**The lattice thermal conductivity at 300 K, elastic constant C13, elastic constant C12 and longitudinal speed of sound of crystals of space group R-3m compared**

For this exercise we take 7 crystals of space group R-3m and tabulate their lattice thermal conductivity at 300 K, elastic constant C13, elastic constant C12 and longitudinal speed of sound, values that were calculated with PET-OMAD-S using UPET 0.3.1.

```
crystal     lattice thermal conductivity at 300 K (W/(m K))  C13 (GPa)  C12 (GPa)  longitudinal speed of sound (km/s)
Sc2GaInN4                                               7.1        100      140.6                               7.122
GaAlN2                                                 16.9         96      134.2                               8.923
Mg3ZnSn2O8                                             16.3         93       99.8                               7.026
Sc2AlIn2N5                                              7.4         93      128.3                               7.455
RbScS2                                                  4.2         30       26.3                               5.223
CsScSe2                                                 2.4         25       21.9                               3.902
K4ZnP2                                                  1.0          8       11.2                               3.759
```

If we order the crystals by elastic constant C13, the elastic constant C12 mostly increases along the list, so a higher elastic constant C13 tends to come with a higher elastic constant C12. Among the crystals, 3 contain nitrogen. Their mean elastic constant C12 is 134.4 GPa, against 39.8 GPa for the others. Of all the crystals in the table, Sc2GaInN4 has the highest elastic constant C12, 140.6 GPa, and K4ZnP2 the lowest, 11.2 GPa.